The table lists the maximum shift of a host atom and outward shift of the neighbours of 12 point defects in crystals that contain oxygen, calculated with PET-MAD-S 1.6 in UPET.

```
crystal    crystal structure                                             defect  max. shift of a host atom (Å)  mean outward shift of neighbours (Å)
Si3SnO8                   C2  Sn-on-Si antisite (site 1 of 2), cell of 24 atoms                           0.34                                 0.302
SrW2O6                  C2/m                        W vacancy, cell of 26 atoms                           0.49                                 0.140
PtMoO4                  Cmmm                       Mo vacancy, cell of 23 atoms                           0.22                                 0.131
NaTlO2                  R-3m                Na-on-Tl antisite, cell of 28 atoms                           0.12                                 0.113
Ag5Pb2O6               P-31m         Ag vacancy (3-fold site), cell of 25 atoms                           0.13                                 0.088
GaCuO2              P6_3/mmc                       Cu vacancy, cell of 31 atoms                           0.05                                 0.043
HfSn3O8                 Cmmm  Hf-on-Sn antisite (site 2 of 2), cell of 24 atoms                           0.01                                 0.010
SnO                        –                 O vacancy, sheet, cell of 35 atoms                           0.33                                 0.003
ZrNbO4                 P-4m2                Nb-on-Zr antisite, cell of 24 atoms                           0.19                                −0.015
HfGe2SnO8               Cmm2          O vacancy (site 2 of 4), cell of 23 atoms                           0.65                                −0.030
AlGa3O6                   R3  Al-on-Ga antisite (site 3 of 3), cell of 40 atoms                           0.06                                −0.050
PbSO3                 P2_1/m          O vacancy (site 1 of 2), cell of 39 atoms                           0.16                                −0.131
```

The Sn-on-Si antisite in Si3SnO8 has the largest outward shift of the neighbours in the table, 0.302 Å, and the O vacancy in PbSO3 has the smallest outward shift of the neighbours, −0.131 Å. Sorting the rows by maximum shift of a host atom leaves the outward shift of the neighbours without any recognisable pattern.